For 9 crystals of two elements, the density and mean nearest-neighbour distance were calculated with CHGNet 0.3.0 using the chgnet package. The results are given below. The mean atomic mass is derived from the formula of each crystal and is not a calculated quantity.

```
crystal    structure  density (g/cm³)  mean atomic mass (u)  mean nearest-neighbour distance (Å)
MnP             Pnma              6.0                 42.96                                2.275
In2Te3          Imm2              5.3                122.49                                2.806
HfTe2          Fd-3m              7.2                144.56                                2.888
CaSn3     Cu3Au type              6.0                 99.05                                3.392
MnTe       NiAs type              6.7                 91.27                                2.841
HfO2          rutile              9.2                 70.16                                2.097
SO3             R-3c              4.1                 20.01                                1.672
TiS2          rutile              3.2                 37.33                                2.415
HfCd2    cubic Laves             10.6                134.44                                2.981
```

In most cases, a higher mean atomic mass goes with a larger mean nearest-neighbour distance. HfTe2 and CaSn3 run against this tendency: HfTe2 has the higher mean atomic mass (144.56 u against 99.05 u), yet its mean nearest-neighbour distance is smaller (2.888 Å against 3.392 Å). At 3.392 Å, the mean nearest-neighbour distance of CaSn3 is the largest in the set. That of SO3, 1.672 Å, is the smallest.